This table collects RPBE results for the volume per atom, density and net spin moment per atom of 11 crystals that contain vanadium. I performed the calculations with SIESTA.

| crystal | volume per atom (Å³) | density (g/cm³) | net moment per atom (μB) |
|---|---|---|---|
| VF2 (rutile) | 13.42 | 3.7 | 1.00 |
| VMnO4 (Cmmm) | 10.02 | 4.7 | 0.66 |
| VCrO4 (Cmmm) | 9.99 | 4.6 | 0.50 |
| TaVO4 (P2_1/c) | 11.47 | 7.1 | 0.33 |
| VO2 (P4_2/mnm) | 10.19 | 4.5 | 0.33 |
| HfNbV2O8 (P2) | 12.81 | 5.4 | 0.25 |
| HfTiV2O8 (P2) | 12.29 | 5.1 | 0.17 |
| HfVO4 (P-4m2) | 10.82 | 7.5 | 0.17 |
| TiVO4 (Cmmm) | 10.59 | 4.3 | 0.17 |
| Ti3VO8 (P-4m2) | 11.77 | 3.8 | 0.08 |
| VAlCu4O8 (P2/m) | 10.59 | 5.2 | 0.00 |

Sorting the crystals by net spin moment per atom reveals no clear pattern in the density. The density ranges from 3.7 g/cm³ for VF2 to 7.5 g/cm³ for HfVO4. Averaged over the 3 crystals that contain hafnium, the density is 6.0 g/cm³. The remaining crystals average 4.7 g/cm³.

Measured volumes are usually slightly smaller than those from RPBE, so measured densities are usually slightly higher.